# Calculated surface energy and mean nearest-neighbour distance of films with (001) faces

We begin with a table of 15 films with (001) faces. It shows the surface energy and mean nearest-neighbour distance of each crystal, calculated in SIESTA 5.4.2 with LDA.

```
crystal       crystal structure    film  surface energy (J/m²)  mean nearest-neighbour distance (Å)
MoB(001)                   Cmcm   6.1 Å                   4.09                                 2.02
Ru(001)                     fcc   3.7 Å                   3.70                                 2.50
Fe4Co(001)               I4/mmm   7.0 Å                   3.64                                 2.38
Nb2WMo2(001)               C2/m   8.2 Å                   3.60                                 2.61
SiO2(001)                rutile   6.7 Å                   3.53                                 1.70
NbInO4(001)                P2/c   7.7 Å                   1.65                                 1.92
PdSi(001)                P4/nmm  15.1 Å                   1.47                                 2.43
NiSb2(001)                 Pnnm   7.8 Å                   1.26                                 2.44
ZnF2(001)                rutile   7.8 Å                   1.20                                 1.91
CoSb2(001)               P2_1/c   5.8 Å                   1.07                                 2.43
CdO(001)              rock salt  14.1 Å                   0.95                                 2.32
SrF2(001)                  Pnma  14.8 Å                   0.88                                 2.39
TiO2(001)                  C2/m  19.0 Å                   0.85                                 1.84
Li2TiF6(001)           P4_2/mnm  17.8 Å                   0.49                                 1.87
NaCl(001)             rock salt  14.0 Å                   0.28                                 2.73
```

Of the crystals in the table, MoB(001) has the highest surface energy, 4.09 J/m², and NaCl(001) has the lowest, 0.28 J/m². In this table, mean nearest-neighbour distance and surface energy show no clear relation to each other. If we separate the 3 crystals that contain fluorine from the rest, we find an average surface energy of 0.86 J/m² for this group and 2.17 J/m² for the remaining crystals.